We take 8 crystals of space group R-3m and compare their band gaps, calculated with SCAN using GPAW 26.7.0. The atoms sit where a prior PBEsol relaxation put them. Mean atomic mass is read off the composition, so it is not a result of the runs.

| crystal | mean atomic mass (u) | band gap (eV) |
|---|---|---|
| FePd | 81.13 | 0.000 |
| PbC | 109.61 | 0.000 |
| TaNbC2 | 74.47 | 0.000 |
| SiGe | 50.36 | 0.633 |
| RbKSn2O3 | 58.57 | 1.232 |
| Ca2PCl | 36.65 | 1.710 |
| Ca2PBr | 47.76 | 1.822 |
| Ca2PI | 59.51 | 1.897 |

Moving down the group, the band gap climbs step by step: Ca2PCl 1.710 eV, Ca2PBr 1.822 eV, Ca2PI 1.897 eV. Crystals with a larger band gap tend to have a lower mean atomic mass, though not in every case. Ca2PI breaks this: its band gap is larger than that of SiGe, 1.897 eV against 0.633 eV, yet its mean atomic mass is higher, 59.51 u against 50.36 u. For the 3 crystals that contain calcium, the mean band gap comes to 1.810 eV. The others average 0.373 eV.